## Crystals that contain bromine: formation energy and density of states near the Fermi level

This entry records formation energy and density of states near the Fermi level for 21 crystals that contain bromine. None of the values are measured: each comes from a PBEsol calculation in Quantum ESPRESSO.

| crystal | structure | formation energy (eV/atom) | DOS within 0.2 eV of the Fermi level (states/eV per atom) |
|---|---|---|---|
| Cu5Br4F | I4/mmm | -0.257 | 0.093 |
| Au2BrCl | Amm2 | 0.073 | 0.201 |
| K2Cu2Br3Cl3 | Cm | -1.053 | 0.560 |
| Au2Br3 | R-3c | -0.064 | 0.823 |
| InBSBr4 | F-43m | -0.012 | 1.885 |
| FeCuBr4 | Cmmm | -0.501 | 0.735 |
| Zn2SbBr | P3m1 | -0.207 | 0.163 |
| K2Br3 | R-3c | -1.306 | 1.014 |
| Tl2Cu2Br3Cl3 | Cm | -0.657 | 0.609 |
| Au5Br4F | I4/mmm | 0.077 | 0.349 |
| ScP2S4Br | P4/mmm | -0.556 | 0.276 |
| Fe2AsBr | R3m | 0.248 | 0.837 |
| Fe2AsBr | P-6m2 | 0.097 | 1.022 |
| ScV2BrN2 | P-6m2 | -1.096 | 0.688 |
| SrTaP2Br | Ima2 | -0.883 | 0.233 |
| GaAuBrN | R3m | 0.154 | 0.366 |
| Ni2AsBr | P-6m2 | -0.120 | 0.693 |
| Ti2SnBrN3 | P4/mmm | -0.768 | 0.452 |
| Sn2BrNF4 | Pmmm | -1.141 | 0.624 |
| Ti2BrNF2 | Pmmm | -2.262 | 0.386 |
| Rb2Cu2Br3Cl3 | Cm | -1.072 | 0.645 |

Density of states near the Fermi level and formation energy do not appear to be connected in any clear way across these crystals. Density of states near the Fermi level hardly separates K2Br3 from Fe2AsBr (P-6m2) (1.014 states/eV per atom and 1.022 states/eV per atom), whereas formation energy does so clearly (-1.306 eV/atom and 0.097 eV/atom).